Using PET-MAD-S 1.6 in UPET, we computed the elastic constant C13, elastic constant C12 and minimum optical phonon frequency of 9 crystals of two elements. The table summarizes what came out.

```
crystal  structure  C13 (GPa)  C12 (GPa)  min. optical phonon at Γ (cm⁻¹)
Pb3C         P-4m2         34         43                            25.75
InP       wurtzite         36         50                            53.89
Al5Pt       I4/mcm         71         62                           117.36
Ti4Al3      P6_3/m         54         62                           132.30
ScTi5        P-62m         60         90                           125.57
Hf3Ru2      P6_3/m        114        129                            14.62
CrN        WC type        122        142                           387.79
HfO2      P4_2/mnm        156        193                           100.45
TiRu2     I4_1/amd        197        200                            58.82
```

The minimum optical phonon frequency spans a range from 14.62 cm⁻¹ for Hf3Ru2 up to 387.79 cm⁻¹ for CrN. The minimum optical phonon frequency and the elastic constant C12 of these crystals do not follow each other in any clear way.